This page gathers density and Fermi velocity for 10 crystals that contain molybdenum. None of these numbers are measured. They come from r2SCAN+SOC calculations run in the unnamed code. The mean atomic mass in the table is not a calculated result. It follows directly from the formula.

```
crystal,structure,mean atomic mass (u),density (g/cm³),mean Fermi velocity (×10⁵ m/s)
Ti2GaMo,P4/mmm,65.35,6.9,3.82
Al2Mo,P6/mmm,49.97,5.5,3.98
Ti2CuMo,P4/mmm,63.81,7.0,3.34
Ti2AlMo,P4/mmm,54.67,5.7,3.77
RhIrWMo,Pmmm,143.73,16.3,7.11
MoP,WC type,63.46,7.3,6.36
MoSiC2,P3m1,37.01,5.3,3.65
TiMo,Cmmm,71.91,7.6,4.65
NbMo,R-3m,94.43,9.1,6.00
TiTaMo2,Heusler,105.18,10.8,4.90
```

On the whole, a higher Fermi velocity goes with a higher density in this table. Expect some exceptions. Not every pair follows this. For Al2Mo the Fermi velocity is 3.98 ×10⁵ m/s and the density is 5.5 g/cm³. For Ti2CuMo they are 3.34 ×10⁵ m/s and 7.0 g/cm³. So the higher Fermi velocity here comes with the lower density. The 5 crystals that contain titanium have a mean Fermi velocity of 4.10 ×10⁵ m/s. For the others the mean is 5.42 ×10⁵ m/s. The highest Fermi velocity in the table belongs to RhIrWMo (7.11 ×10⁵ m/s). The lowest Fermi velocity belongs to Ti2CuMo (3.34 ×10⁵ m/s).